Here we collect 7 mercury-doped crystals and list their maximum gap near the Fermi level, distance to the site's neighbours and change in volume per atom. All values were calculated with LDA, using VASP.

| crystal | crystal structure | defect | max. gap near the Fermi level (eV) | mean distance to neighbours (Å) | change in volume (%) |
|---|---|---|---|---|---|
| Al4AsP3 | Amm2 | Hg-doped, −1.2% biaxial strain in the (001) plane, cell of 32 atoms | 1.0 | 2.51 | 1.11 |
| AlCuO2 | R-3m | Hg-doped, cell of 28 atoms | 0.9 | 2.17 | 3.07 |
| GaIn3O6 | R3 | Hg-doped, cell of 40 atoms | 0.7 | 2.25 | 2.72 |
| Sc3AlInN5 | R3m | Hg-doped, cell of 40 atoms | 0.6 | 2.30 | 2.49 |
| InP | zinc blende | Hg-doped, cell of 32 atoms | 0.5 | 2.51 | −0.26 |
| ZnCdSe2 | R3m | Hg-doped, cell of 28 atoms | 0.5 | 2.64 | 1.77 |
| GaIn2P3 | P3m1 | Hg-doped, cell of 24 atoms | 0.4 | 2.48 | −0.44 |

A larger distance to the site's neighbours usually goes with a smaller change in volume per atom in this table. This is a tendency, and it has exceptions. A counterexample is Hg-doped ZnCdSe2, which has a larger distance to the site's neighbours than Hg-doped GaIn2P3 (2.64 Å against 2.48 Å) and still a change in volume per atom that is larger (1.77 % against −0.44 %). Averaged over the 3 crystals that contain phosphorus, the change in volume per atom is 0.14 %, compared with 2.51 % for the remaining ones.